Calculated minimum direct gap, effective hole mass and density for crystals that contain tin

The table lists the minimum direct gap, effective hole mass and density of 8 crystals that contain tin, all calculated with rev-vdW-DF2 in CP2K.

| crystal | minimum direct gap (eV) | hole mass (mₑ) | density (g/cm³) |
|---|---|---|---|
| Ge2Sn2TeSe3 (Pm) | 0.54 | 0.25 | 5.5 |
| Si2Sn (Imm2) | 0.76 | 0.13 | 3.8 |
| ZrSn2S6 (P-3m1) | 1.41 | 0.77 | 4.2 |
| SnBrCl (Cmmm) | 2.06 | 0.79 | 3.7 |
| GeSnTeSe (Pmn2_1) | 0.55 | 0.19 | 5.6 |
| GeSnSe2 (Pmn2_1) | 0.80 | 0.24 | 5.4 |
| HfSnS4 (P-3m1) | 1.60 | 0.75 | 5.2 |
| GeSn3O8 (Cmmm) | 0.35 | 1.63 | 6.4 |

No crystal in the table exceeds GeSn3O8 in density (6.4 g/cm³), and none falls below SnBrCl (3.7 g/cm³). The density and the minimum direct gap broadly run against each other: crystals whose density is higher mostly have a smaller minimum direct gap. An exception is HfSnS4: its density is higher than that of Si2Sn (5.2 g/cm³ against 3.8 g/cm³), yet its minimum direct gap is larger (1.60 eV against 0.76 eV). Dividing the table by whether the crystals contain germanium gives a mean density of 5.7 g/cm³ for the 4 that do and 4.2 g/cm³ for those that do not.